Calculated lattice parameter c and band gap of crystals of space group I-42d that contain selenium

The table below collects the lattice parameter c and band gap of 7 crystals of space group I-42d that contain selenium, all of them calculated with PBE+D3 in CP2K 2026.2. Band gaps calculated with PBE+D3 are usually smaller than measured ones.

<table>
<tr><th>crystal</th><th>c (Å)</th><th>band gap (eV)</th></tr>
<tr><td>MgCdSe2</td><td>12.1092</td><td>1.453</td></tr>
<tr><td>KInSe2</td><td>8.8435</td><td>1.217</td></tr>
<tr><td>GaAgSe2</td><td>11.0874</td><td>0.280</td></tr>
<tr><td>SnSe2</td><td>10.9191</td><td>1.110</td></tr>
<tr><td>InAgSe2</td><td>11.9655</td><td>0.000</td></tr>
<tr><td>LiInSe2</td><td>11.8230</td><td>1.611</td></tr>
<tr><td>InCuSe2</td><td>11.7060</td><td>0.000</td></tr>
</table>

No clear connection between the band gap and the lattice parameter c can be made out in this table.